## Calculated density of states near the Fermi level and Fermi velocity for crystals that contain palladium

For 20 crystals that contain palladium, the density of states near the Fermi level and Fermi velocity were calculated with r2SCAN in VASP 6.6.1, and the results are collected below. The calculations use crystal structures that had already been relaxed with another method, PBE. The mean atomic mass in the table is not a result of the calculations but follows directly from the formula.

```
crystal      structure  DOS within 0.2 eV of the Fermi level (states/eV per atom)  mean atomic mass (u)  mean Fermi velocity (×10⁵ m/s)
PdPtSn2          P-3m1                                                       0.41                134.73                            9.07
NiAgAuPd            Cm                                                       0.71                117.49                            3.76
Zn2PdPt         P4/mmm                                                       0.30                108.06                            8.39
Pd2Rh        CdI2 type                                                       1.88                105.25                            2.94
Mn2PdPt         P4/mmm                                                       0.45                102.84                            6.91
Mn2PdPt           P4mm                                                       0.83                102.84                            3.74
InCuPd            P3m1                                                       0.34                 94.93                            8.86
PdSe       zinc blende                                                       0.91                 92.70                            6.23
YPdGe     half-Heusler                                                       1.01                 89.32                            3.00
CoPd              R-3m                                                       1.10                 82.68                            3.64
NiPd             P-3m1                                                       1.59                 82.56                            2.36
FeCoPd2          I-4m2                                                       0.78                 81.90                            3.13
TiPd              Pmma                                                       1.07                 77.14                            3.10
Co2Pd        CdI2 type                                                       0.83                 74.76                            3.80
Zn2FePd         P4/mmm                                                       0.38                 73.26                            5.81
Ni3Pd             Cmmm                                                       0.84                 70.62                            3.31
FeCo2Pd           P4mm                                                       0.78                 70.03                            3.54
Al2AgPd        Heusler                                                       0.20                 67.06                           13.17
CoPdSeO            R3m                                                       0.45                 65.08                            2.73
Mg2ZnPd        Heusler                                                       0.29                 55.10                           11.67
```

Of the crystals in the table, Pd2Rh has the highest density of states near the Fermi level, at 1.88 states/eV per atom, while Al2AgPd has the lowest, at 0.20 states/eV per atom. The density of states near the Fermi level and the Fermi velocity largely run against each other: a higher density of states near the Fermi level usually comes with a lower Fermi velocity.

PdSe and CoPdSeO provide a counterexample. The density of states near the Fermi level of PdSe is higher (0.91 states/eV per atom against 0.45 states/eV per atom), but the Fermi velocity of PdSe is higher (6.23 ×10⁵ m/s against 2.73 ×10⁵ m/s). Averaged over the 3 crystals that contain zinc, the density of states near the Fermi level comes to 0.32 states/eV per atom. For the remaining crystals the mean is 0.83 states/eV per atom.